The table below lists the effective electron mass and effective hole mass of 7 crystals that contain sulfur. I calculated all values with AM05 in VASP. For the structures themselves I relied on a prior relaxation with r2SCAN.

```
crystal	electron mass (mₑ)	hole mass (mₑ)
Pb4TeSO10 (Cm)	0.54	1.81
K3SbS4 (I-43m)	0.55	1.59
TlAgS (Pnma)	0.33	1.03
HfSnS4 (Imma)	0.20	0.70
Ag3PS3 (R3c)	0.45	0.59
MgAg2SnS4 (I-42m)	0.15	0.36
AlInCdTe2S2 (C2)	0.18	0.35
```

- The largest effective hole mass in the table belongs to Pb4TeSO10 (1.81 mₑ), the smallest to AlInCdTe2S2 (0.35 mₑ).
- Crystals with a larger effective hole mass mostly have a larger effective electron mass as well.
- Compare Pb4TeSO10 with K3SbS4: with effective hole mass values of 1.81 mₑ and 1.59 mₑ, the effective hole mass of Pb4TeSO10 is larger. Its effective electron mass, however, is smaller, at 0.54 mₑ against 0.55 mₑ.